**Defect formation energy, outward shift of the neighbours and density of states near the Fermi level of point defects in crystals that contain vanadium**

Here are the defect formation energy, outward shift of the neighbours and density of states near the Fermi level of 11 point defects in crystals that contain vanadium, as obtained from r2SCAN calculations with the unnamed plane-wave code.

```
crystal,crystal structure,defect,defect formation energy (eV),mean outward shift of neighbours (Å),DOS within 0.4 eV of the Fermi level (states/eV per atom)
TaVC2,R-3m,"V vacancy, cell of 27 atoms",4.5,0.056,0.36
VCo4Ni3Si4,Pm,"Si-on-Ni antisite (site 3 of 3), cell of 24 atoms",0.5,0.002,0.72
VIr3,I4/mmm,"Ir-on-V antisite, cell of 32 atoms",0.0,0.025,0.77
TiVC2,P4/mmm,"C vacancy (next to 4 Ti and 2 V), cell of 31 atoms",0.6,0.092,0.38
TiVRuC,P-3m1,"Ti vacancy, cell of 31 atoms",5.0,0.037,0.68
VWN2,Imm2,"W vacancy, cell of 31 atoms",-0.2,0.063,0.28
VSi2,P6_422,"Si vacancy, cell of 26 atoms",2.3,-0.027,0.46
VMoN2,P6_3/mmc,"Mo vacancy, cell of 31 atoms",2.3,0.040,0.48
VW2N3,Amm2,"N vacancy (next to 6 W), cell of 29 atoms",0.2,-0.037,0.37
V5Ga2C3,R-3m,"V vacancy (site 3 of 3), cell of 39 atoms",3.0,-0.008,0.47
TiV3Al2C2,P3m1,"Al-on-Ti antisite, cell of 32 atoms",1.7,0.002,0.47
```

The outward shift of the neighbours ranges from −0.037 Å for the N vacancy in VW2N3 up to 0.092 Å for the C vacancy in TiVC2. In this table the density of states near the Fermi level and the outward shift of the neighbours show no clear relation.